Each row is one of 11 crystals that contain indium, and the columns give the effective electron mass, elastic constant C11 and shear modulus. The numbers are calculated, using PBE as implemented in CP2K 2026.2.

```
crystal     structure  electron mass (mₑ)  C11 (GPa)  shear modulus (GPa)
ScInN2           P3m1                0.20        211                48.19
SrLi3InTe4      P-43m                0.27         43                 7.79
GaInHgTe4         I-4                0.09         35                13.20
Al2InAs3         P3m1                0.05        111                34.38
ScInCu2O4       P-3m1                0.48        181                39.81
GaInCdSe4         I-4                0.12         43                17.00
InAlN2         P4/mmm                0.16        392               127.21
InBSbP            R3m                0.33        129                44.16
Al2InSb3         P3m1                0.04         83                25.81
YAlIn2N4         P3m1                0.13        196                44.46
CsInPb2F6          R3                0.83         40                 9.04
```

The effective electron mass is largest for CsInPb2F6 (0.83 mₑ) and smallest for Al2InSb3 (0.04 mₑ). The effective electron mass and the elastic constant C11 seem unrelated for these crystals, at least in any way the table makes clear. A quick split helps here: the 4 crystals that contain aluminium come to 0.10 mₑ in mean effective electron mass, the others to 0.33 mₑ.